We calculated the density and lattice parameter a of 16 crystals of the WC type with MS2 in GPAW, and the results are listed below. We did not calculate the mean atomic mass. It is simply worked out from the chemical formula.

| crystal | mean atomic mass (u) | density (g/cm³) | a (Å) |
|---|---|---|---|
| BN | 12.4 | 3.561 | 2.456 |
| TaN | 97.5 | 15.167 | 2.925 |
| TaP | 106.0 | 11.230 | 3.302 |
| NbS | 62.5 | 6.699 | 3.282 |
| AgPd | 107.1 | 11.399 | 2.788 |
| AgAu | 152.4 | 14.925 | 2.877 |
| WN | 98.9 | 16.310 | 2.836 |
| ScN | 29.5 | 4.196 | 3.093 |
| TiV | 49.4 | 5.349 | 2.768 |
| TiN | 30.9 | 5.255 | 2.890 |
| MoP | 63.5 | 7.334 | 3.224 |
| VS | 41.5 | 5.209 | 3.145 |
| GaP | 50.3 | 4.798 | 3.600 |
| NbN | 53.5 | 8.272 | 2.941 |
| InN | 64.4 | 8.259 | 3.206 |
| WS | 108.0 | 12.633 | 3.070 |

In this table, the lattice parameter a and the density show no clear relation to each other. No crystal here goes above the lattice parameter a of GaP, which is 3.600 Å, or below that of BN, which is 2.456 Å. On average, the lattice parameter a is 3.375 Å for the 3 crystals that contain phosphorus and 2.944 Å for the rest. TaN and NbN have nearly the same lattice parameter a (2.925 Å and 2.941 Å), but their density differs clearly (15.167 g/cm³ against 8.272 g/cm³).